### Computed density, formation energy and mean nearest-neighbour distance for crystals of space group P-62m

For 9 crystals of space group P-62m, the table gives the density, formation energy and mean nearest-neighbour distance. These are calculated values, obtained with PBEsol in VASP. Unlike the other columns, the mean atomic mass is taken from the formula rather than calculated.

```json
[
  {"crystal": "TaN", "mean atomic mass (u)": 97.48, "density (g/cm³)": 14.40, "formation energy (eV/atom)": -1.364, "mean nearest-neighbour distance (Å)": 2.08},
  {"crystal": "YGaGe", "mean atomic mass (u)": 77.09, "density (g/cm³)": 6.39, "formation energy (eV/atom)": -0.593, "mean nearest-neighbour distance (Å)": 2.64},
  {"crystal": "NiPdP", "mean atomic mass (u)": 65.36, "density (g/cm³)": 8.86, "formation energy (eV/atom)": -0.539, "mean nearest-neighbour distance (Å)": 2.32},
  {"crystal": "Ti2W3SiC6", "mean atomic mass (u)": 62.28, "density (g/cm³)": 8.97, "formation energy (eV/atom)": -0.119, "mean nearest-neighbour distance (Å)": 2.00},
  {"crystal": "TiTaNbN3", "mean atomic mass (u)": 60.62, "density (g/cm³)": 9.27, "formation energy (eV/atom)": -1.494, "mean nearest-neighbour distance (Å)": 2.06},
  {"crystal": "AlCu5", "mean atomic mass (u)": 57.45, "density (g/cm³)": 8.11, "formation energy (eV/atom)": -0.137, "mean nearest-neighbour distance (Å)": 2.55},
  {"crystal": "K5NaSe3", "mean atomic mass (u)": 50.60, "density (g/cm³)": 2.36, "formation energy (eV/atom)": -0.911, "mean nearest-neighbour distance (Å)": 3.05},
  {"crystal": "TiNiSi", "mean atomic mass (u)": 44.88, "density (g/cm³)": 5.83, "formation energy (eV/atom)": -0.873, "mean nearest-neighbour distance (Å)": 2.40},
  {"crystal": "KS", "mean atomic mass (u)": 35.58, "density (g/cm³)": 2.00, "formation energy (eV/atom)": -0.955, "mean nearest-neighbour distance (Å)": 2.64}
]
```

Crystals with a higher density mostly have a smaller mean nearest-neighbour distance, though the trend is not strict. The trend does not hold for TaN and Ti2W3SiC6. With 14.40 g/cm³ against 8.97 g/cm³, TaN has the higher density, and still its mean nearest-neighbour distance, at 2.08 Å, is larger than that of Ti2W3SiC6, at 2.00 Å. The mean nearest-neighbour distance is largest for K5NaSe3, with 3.05 Å, and smallest for Ti2W3SiC6, with 2.00 Å.